This table gives calculated minimum optical phonon frequency, degree of spin polarisation near the Fermi level and maximum zone-centre phonon frequency without LO shift for 11 crystals of three elements. The calculations used PBEsol and were run in the unnamed plane-wave code.

| crystal | structure | min. optical phonon at Γ (cm⁻¹) | degree of spin polarisation (%) | max. phonon at Γ, no LO shift (cm⁻¹) |
|---|---|---|---|---|
| EuAlGe | P-6m2 | 56.68 | 75.69 | 368 |
| AlCu2Mo | F-43m | 170.65 | 12.70 | 312 |
| CoRu2Sn | Heusler | 180.05 | 25.31 | 228 |
| Ti2AlAg | I4/mmm | 159.23 | 5.16 | 325 |
| LaMnAs | P4/nmm | 89.47 | 76.64 | 278 |
| BaCu3O4 | Cmmm | 104.08 | 0.79 | 558 |
| CrMoC2 | P4/mmm | 170.08 | 28.74 | 598 |
| NbCrC2 | P4/mmm | 186.37 | 39.81 | 666 |
| V2Zn5In | C222 | 63.96 | 36.81 | 245 |
| Fe2CoSi | F-43m | 268.01 | 47.20 | 341 |
| MnAlRu2 | Heusler | 239.02 | 50.44 | 348 |

Knowing the minimum optical phonon frequency of a crystal in this table gives little indication of its degree of spin polarisation near the Fermi level. Of the crystals listed, LaMnAs has the highest degree of spin polarisation near the Fermi level, at 76.64 %, and BaCu3O4 has the lowest, at 0.79 %.